Table of crystals that contain scandium with band gaps

What follows is a table of 12 crystals that contain scandium. The band gaps in it were calculated at the optB88-vdW level with CP2K 2026.2. Before these calculations, the structures had been relaxed with a different method, r2SCAN. Only the mean atomic mass is not a result of the calculations, since it is just the formula weight divided by the number of atoms.

```json
[
  {"crystal": "Lu2YScO6", "structure": "R3", "band gap (eV)": 4.15, "mean atomic mass (u)": 58},
  {"crystal": "KScHf2O6", "structure": "Amm2", "band gap (eV)": 3.42, "mean atomic mass (u)": 54},
  {"crystal": "Sc4InN5", "structure": "I4/m", "band gap (eV)": 0.99, "mean atomic mass (u)": 36},
  {"crystal": "Sc2GaN3", "structure": "I4/mmm", "band gap (eV)": 0.51, "mean atomic mass (u)": 34},
  {"crystal": "YSc8Ga2InN12", "structure": "C2/m", "band gap (eV)": 0.48, "mean atomic mass (u)": 36},
  {"crystal": "Sc2AlN3", "structure": "I4/mmm", "band gap (eV)": 0.35, "mean atomic mass (u)": 26},
  {"crystal": "YSc4GaN6", "structure": "Cmmm", "band gap (eV)": 0.28, "mean atomic mass (u)": 35},
  {"crystal": "ScAl2GaP4", "structure": "P4/mmm", "band gap (eV)": 0.00, "mean atomic mass (u)": 37},
  {"crystal": "Sc3AuRu2", "structure": "P4/mmm", "band gap (eV)": 0.00, "mean atomic mass (u)": 89},
  {"crystal": "Sc2Si", "structure": "P-62m", "band gap (eV)": 0.00, "mean atomic mass (u)": 39},
  {"crystal": "ScNbCS", "structure": "R3m", "band gap (eV)": 0.00, "mean atomic mass (u)": 45},
  {"crystal": "Sc2Pt3Si2", "structure": "Pbam", "band gap (eV)": 0.00, "mean atomic mass (u)": 104}
]
```

If you compare the mean atomic mass column with the band gap column, there is no clear pattern between them in this set.